### Mean nearest-neighbour distance, minimum optical phonon frequency and density of states near the Fermi level for a set of crystals of space group R-3m that contain silver

For 11 crystals of space group R-3m that contain silver, we calculated mean nearest-neighbour distance, minimum optical phonon frequency and density of states near the Fermi level with PBEsol, using the unnamed code. The results are given in the following table.

```
crystal	mean nearest-neighbour distance (Å)	min. optical phonon at Γ (cm⁻¹)	DOS within 0.2 eV of the Fermi level (states/eV per atom)
Ti3Co4Ag	2.44	121.4	0.80
AgRu	2.71	109.3	1.29
NiAgO2	1.97	92.7	0.58
AgPt	2.77	77.5	0.39
Li6ZnAg	2.75	69.0	0.44
AgInTe2	2.94	56.0	0.53
Y4InAgHg2	3.13	46.9	1.04
CuAgSn	2.58	38.9	0.31
AgSnBi	2.82	37.1	0.31
Ag3Au2	2.86	36.0	0.27
AgAu4	2.87	32.8	0.27
```

When the crystals are compared pairwise, the one with the higher density of states near the Fermi level mostly has the higher minimum optical phonon frequency too. An exception is found in Y4InAgHg2 and AgPt. The density of states near the Fermi level is 1.04 states/eV per atom for Y4InAgHg2 and 0.39 states/eV per atom for AgPt, so Y4InAgHg2 has the higher density of states near the Fermi level, while its minimum optical phonon frequency, 46.9 cm⁻¹, is lower than that of AgPt, 77.5 cm⁻¹. The minimum optical phonon frequency ranges from 32.8 cm⁻¹ for AgAu4 to 121.4 cm⁻¹ for Ti3Co4Ag.